### Crystals that contain manganese: computed net spin moment per atom, degree of spin polarisation near the Fermi level and density of states near the Fermi level

For 9 crystals that contain manganese we compute the net spin moment per atom, degree of spin polarisation near the Fermi level and density of states near the Fermi level with r2SCAN in the unnamed code. The table gives the values. The crystal structures stem from an earlier relaxation with PBEsol. We compute the mean atomic mass from the formula rather than from the simulations.

```
crystal,net moment per atom (μB),degree of spin polarisation (%),mean atomic mass (u),DOS within 0.2 eV of the Fermi level (states/eV per atom)
MnPt3 (Cu3Au type),1.154,18.7,160,0.6
MnW (Cmm2),0.838,26.3,119,0.8
Mn2IrGe (F-43m),1.775,56.2,94,1.1
Mn3Co2PtSb3 (P3m1),1.155,57.8,94,0.5
Mn3WAs2P2 (Pm),0.840,0.4,70,0.4
MnCoTeC (Pmn2_1),0.627,12.4,63,0.4
Mn2Fe2Co (C2/m),1.958,49.1,56,0.9
VMnO4 (Cmmm),0.667,98.4,28,0.2
MnBe3 (Cu3Au type),0.306,13.3,20,0.3
```

The largest value of the net spin moment per atom belongs to Mn2Fe2Co (1.958 μB) and the smallest to MnBe3 (0.306 μB). The net spin moment per atom and the density of states near the Fermi level tend to move together: where the net spin moment per atom is larger, the density of states near the Fermi level is usually higher too. A comparison of Mn3Co2PtSb3 and MnW runs against this tendency. Mn3Co2PtSb3 has the larger net spin moment per atom of the two (1.155 μB against 0.838 μB), while its density of states near the Fermi level (0.5 states/eV per atom) is lower than that of MnW (0.8 states/eV per atom). The net spin moment per atom barely separates MnW (0.838 μB) from Mn3WAs2P2 (0.840 μB), while the density of states near the Fermi level does: 0.8 states/eV per atom against 0.4 states/eV per atom.